Density and volume per atom of crystals that contain germanium

We calculated the density and volume per atom of 6 crystals that contain germanium with BLYP+D3, using SIESTA. The results are shown in the table below. The mean atomic mass in the table comes from the formula of each crystal, not from the calculations.

```
crystal           density (g/cm³)  volume per atom (Å³)  mean atomic mass (u)
MgGeSb2 (Pna2_1)            4.361                  32.4                    85
MgGeN2 (Pna2_1)             4.186                  12.4                    31
SiGeSnO6 (P1)               4.060                  14.3                    35
MgGeAs2 (Pna2_1)            4.058                  25.2                    62
Si2GeO6 (C2)                3.271                  12.7                    25
MgGeP2 (Pna2_1)             2.917                  22.6                    40
```

Comparing any two crystals in the table, the one with the larger volume per atom will usually have the higher mean atomic mass too. This is a general pattern rather than a rule without exceptions. We can see an exception when we compare Si2GeO6 with MgGeN2. Si2GeO6 has the larger volume per atom (12.7 Å³ against 12.4 Å³), and yet its mean atomic mass of 25 u is lower than the 31 u of MgGeN2. The crystal with the largest volume per atom is MgGeSb2 (32.4 Å³), and the one with the smallest volume per atom is MgGeN2 (12.4 Å³).